Each row is one of 12 crystals of space group P-3m1 that contain silver. The columns hold transverse speed of sound, minimum optical phonon frequency and density. The values come from PET-OMat-S calculations run in UPET 0.3.1.

```
crystal      transverse speed of sound (km/s)  min. optical phonon at Γ (cm⁻¹)  density (g/cm³)
Al6Co3Ni2Ag                             2.998                            76.42            6.199
Co6Ag                                   2.723                            25.85            9.190
Al5CoAg2                                2.251                            41.01            5.439
Al6Co3AgPt2                             2.224                            54.29            8.580
AlCu2Ag                                 2.107                            67.55            7.625
CeAg2As2                                2.049                            69.61            7.543
Cu4AgS4                                 1.635                            31.57            5.266
SrAg2Se2                                1.532                            44.49            6.051
CuAgSn2                                 1.492                            77.55            7.801
InCu2Ag                                 1.477                            60.08            8.756
CrAgTe2                                 1.434                            58.12            7.162
AlAgTe2                                 1.011                            48.84            6.362
```

The transverse speed of sound ranges from 1.011 km/s for AlAgTe2 to 2.998 km/s for Al6Co3Ni2Ag. In this table, minimum optical phonon frequency and transverse speed of sound show no clear relation. For the 4 crystals that contain cobalt, the transverse speed of sound averages 2.549 km/s. For all others it averages 1.592 km/s.